Crystals of space group Im-3m and their computed densities of states near the Fermi level

This table covers 18 crystals of space group Im-3m. The columns give densities of states near the Fermi level, calculated with PBE using FLEUR. The geometries used here were relaxed with PBEsol first. The mean atomic mass is not a result of the calculations. It follows from the formula.

```
crystal   mean atomic mass (u)  DOS within 0.2 eV of the Fermi level (states/eV per atom)
Li4TiNb3                    44                                                       0.53
TiMo7                       90                                                       0.54
WMo7                       107                                                       0.55
Sc4Al3Ru                    45                                                       0.60
Mn3AlIr4                   120                                                       0.64
FeMo7                       91                                                       0.67
RuW7                       173                                                       0.72
Mn3AlNi4                    53                                                       0.78
Fe7Co                       56                                                       0.85
AgMo7                       97                                                       0.88
Ti3Ru5                      81                                                       0.90
Ta4Al3Ru                   113                                                       0.92
RuMo7                       97                                                       0.99
Ti3Ni5                      55                                                       1.16
Ti4Al3Ru                    47                                                       1.32
Co7Ru                       64                                                       1.39
Ti3Co5                      55                                                       1.41
Ni7Ru                       64                                                       1.66
```

The mean atomic mass and the density of states near the Fermi level show no clear relation in this table. For the density of states near the Fermi level, Li4TiNb3 marks the low end of the table and Ni7Ru the high end. For the 3 crystals that contain cobalt, the mean density of states near the Fermi level is 1.22 states/eV per atom. For the rest it is 0.86 states/eV per atom.